# Table of elastic constant C11, elastic constant C33 and mean nearest-neighbour distance for crystals of space group P-3m1

This table contains 19 crystals of space group P-3m1 with their elastic constant C11, elastic constant C33 and mean nearest-neighbour distance, calculated with MACE-MPA-0 in MACE.

```
crystal     C11 (GPa)  C33 (GPa)  mean nearest-neighbour distance (Å)
NbMo2N3        599.09      817.4                               2.1888
TiNbN2         569.43      611.4                               2.1623
AlGa3Ag4O8     229.70      425.2                               2.0369
VMoAs2         246.24      377.0                               2.5035
Hf3Nb2MoN6     399.45      322.7                               2.2297
Zr8Al2C3N3     325.28      282.9                               2.3784
Ba3Ru2SnO9     227.86      237.3                               2.2170
Sc2GaInO6      221.76      231.9                               2.0812
Fe5Ni          179.79      231.3                               2.5399
YScMn2O6       226.07      229.2                               2.0040
Ta2NbSiC2      298.33      222.7                               2.2846
TiSiO4         141.17      218.9                               1.6985
YScV2O6        240.07      217.8                               2.0467
HfAu2PbO4      149.63      161.3                               2.1018
Au2PdSn3        99.43      136.7                               2.8034
MnCdTe2         64.35       70.2                               2.9621
Sn3Se2S         74.67       65.5                               2.9792
Rb3Cr2AgO8      34.38       57.8                               2.0007
SrSi2Pb2        57.15       49.7                               2.9286
```

The largest value of mean nearest-neighbour distance belongs to Sn3Se2S (2.9792 Å), the smallest to TiSiO4 (1.6985 Å). The values of elastic constant C33 give no clear indication of mean nearest-neighbour distance here. With elastic constant C33 values of 222.7 GPa and 218.9 GPa, Ta2NbSiC2 and TiSiO4 are close in elastic constant C33. Their mean nearest-neighbour distance differs clearly: 2.2846 Å against 1.6985 Å.